For 7 crystals of space group Pnnm, the effective electron mass, lattice parameter c and lattice parameter b were calculated with PBEsol using GPAW, and the results are collected below.

```json
[
  {"crystal": "LiAuS2", "electron mass (mₑ)": 0.80, "c (Å)": 3.5284, "b (Å)": 6.943},
  {"crystal": "LiAgS2", "electron mass (mₑ)": 0.46, "c (Å)": 3.5480, "b (Å)": 6.659},
  {"crystal": "Mg2C3", "electron mass (mₑ)": 0.45, "c (Å)": 3.7079, "b (Å)": 6.392},
  {"crystal": "OsSe2", "electron mass (mₑ)": 0.31, "c (Å)": 3.7913, "b (Å)": 5.946},
  {"crystal": "RuSe2", "electron mass (mₑ)": 0.50, "c (Å)": 3.7447, "b (Å)": 5.937},
  {"crystal": "RuP2", "electron mass (mₑ)": 0.65, "c (Å)": 2.8626, "b (Å)": 5.874},
  {"crystal": "FeP2", "electron mass (mₑ)": 1.18, "c (Å)": 2.6939, "b (Å)": 5.600}
]
```

- Crystals with a larger lattice parameter c tend to have a smaller effective electron mass.
- The trend does not hold for LiAuS2 and RuP2, among others: LiAuS2 has the larger lattice parameter c of the two (3.5284 Å against 2.8626 Å) but a larger effective electron mass (0.80 mₑ against 0.65 mₑ).
- The effective electron mass is largest for FeP2, at 1.18 mₑ, and smallest for OsSe2, at 0.31 mₑ.